We calculate the volume per atom, density and basal-plane lattice thermal conductivity at 300 K of 9 crystals of three elements with PBEsol, using GPAW, and collect the results below.

| crystal | structure | volume per atom (Å³) | density (g/cm³) | basal-plane lattice thermal conductivity at 300 K (W/(m K)) |
|---|---|---|---|---|
| NaLaSe2 | R-3m | 27.709 | 4.792 | 4 |
| InTlS2 | R-3m | 23.302 | 6.829 | 1 |
| MgZnO2 | P4/mmm | 9.554 | 5.287 | 19 |
| CaHgF4 | P4/mmm | 13.817 | 6.343 | 3 |
| Na2BrCl | P4/mmm | 24.013 | 2.789 | 2 |
| TiGeO4 | I-4m2 | 11.113 | 4.594 | 24 |
| AlAgO2 | P6_3/mmc | 11.034 | 6.277 | 47 |
| CdAs2O6 | P-31m | 11.175 | 5.915 | 12 |
| CaCO3 | R-3c | 12.185 | 2.728 | 3 |

The basal-plane lattice thermal conductivity at 300 K ranges from 1 W/(m K) for InTlS2 up to 47 W/(m K) for AlAgO2. A larger volume per atom usually goes with a lower basal-plane lattice thermal conductivity at 300 K in this set. NaLaSe2 and InTlS2 go the other way. NaLaSe2 has the larger volume per atom, 27.709 Å³ against 23.302 Å³, and still its basal-plane lattice thermal conductivity at 300 K is higher, 4 W/(m K) against 1 W/(m K). TiGeO4 and AlAgO2 agree closely in volume per atom at 11.113 Å³ and 11.034 Å³, but their basal-plane lattice thermal conductivities at 300 K of 24 W/(m K) and 47 W/(m K) are clearly apart. Averaged over the 5 crystals that contain oxygen, the basal-plane lattice thermal conductivity at 300 K is 21 W/(m K). The other crystals average 2 W/(m K).